## The work function, mean nearest-neighbour distance and maximum atomic spin moment of films with (110) faces that contain platinum

The table below lists the work function, mean nearest-neighbour distance and maximum atomic spin moment of 8 films with (110) faces that contain platinum, calculated with PBE in the unnamed code.

```
crystal,crystal structure,film,work function (eV),mean nearest-neighbour distance (Å),max. spin moment of an atom (μB)
CoCuAuPt(110),Pmm2,6.7 Å,5.06,2.6028,2.0
Ti2AlPt(110),–,"8 Å, Pt at the surface",3.92,2.6872,0.7
Fe5Ni4Pt(110),Pmmm,4.2 Å,4.82,2.4400,2.9
Ni3Pt(110),C2/m,8.8 Å,5.06,2.4674,0.8
NiPt(110),P4/mmm,7.7 Å,5.26,2.5923,0.8
CoPt(110),P4/mmm,3.8 Å,5.13,2.5071,2.1
Co2PdPt(110),Pmmm,8.7 Å,5.06,2.5404,2.0
FeCo2Pt(110),–,"8 Å, Pt at the surface",5.25,2.4457,2.8
```

In the table, Fe5Ni4Pt(110) has the largest maximum atomic spin moment and Ti2AlPt(110) the smallest, with values of 2.9 μB and 0.7 μB respectively. In most cases, a crystal with a larger maximum atomic spin moment has a smaller mean nearest-neighbour distance, though this should be read as a tendency rather than a strict rule. Looking closely, CoCuAuPt(110) and Ni3Pt(110) do not fit the pattern. The maximum atomic spin moment is 2.0 μB for CoCuAuPt(110) and 0.8 μB for Ni3Pt(110), while the mean nearest-neighbour distance is 2.6028 Å for CoCuAuPt(110) and 2.4674 Å for Ni3Pt(110), so the mean nearest-neighbour distance of CoCuAuPt(110) is larger. The 4 crystals that contain cobalt have a mean maximum atomic spin moment of 2.2 μB, while the remaining ones average 1.3 μB.